The table lists electron affinity and minimum direct gap for 16 films that contain oxygen. All values were calculated with vdW-DF2 in SIESTA. The structures were relaxed with PBEsol before these calculations.

```
crystal,crystal structure,film,electron affinity (eV),minimum direct gap (eV)
Mg5ZnO6(100),C2/m,12.7 Å,1.793,3.7
KIO3(010),P2_1/m,9.6 Å,3.217,3.3
ZrHfO4(001),P2_1/c,5.4 Å,3.520,3.4
MgSiO3(100),–,"10 Å, Si at the surface",3.600,3.2
YTaO4(010),P2/c,10.8 Å,3.664,4.2
Sc2O3(0001),R-3c,7.1 Å,3.822,4.9
Mg2TiSiO6(100),–,"10 Å, Ti at the surface",3.998,3.0
MgGeO3(001),C2/c,5.1 Å,4.105,2.9
Pb2O3(010),Cmcm,11.1 Å,4.176,1.3
InGaZnO4(11-20),R3m,8.3 Å,4.921,1.6
LuVO4(001),I4_1/a,8.2 Å,5.101,2.6
ZnCd2HgO4(11-20),P3m1,8.7 Å,5.218,0.7
CdSnO3(0001),R-3,20.0 Å,5.270,1.4
Ga2O3(100),C2/m,6.0 Å,5.284,2.1
In2O3(001),C2/m,6.6 Å,6.102,0.9
In2Ge2O7(110),C2/m,10.5 Å,6.137,1.6
```

Of these crystals, In2Ge2O7(110) has the largest electron affinity, at 6.137 eV. Mg5ZnO6(100) has the smallest electron affinity, at 1.793 eV. A larger electron affinity goes with a smaller minimum direct gap in most cases here. One exception is Sc2O3(0001) against KIO3(010). Sc2O3(0001) has the larger electron affinity (3.822 eV against 3.217 eV), but its minimum direct gap is larger: 4.9 eV against 3.3 eV.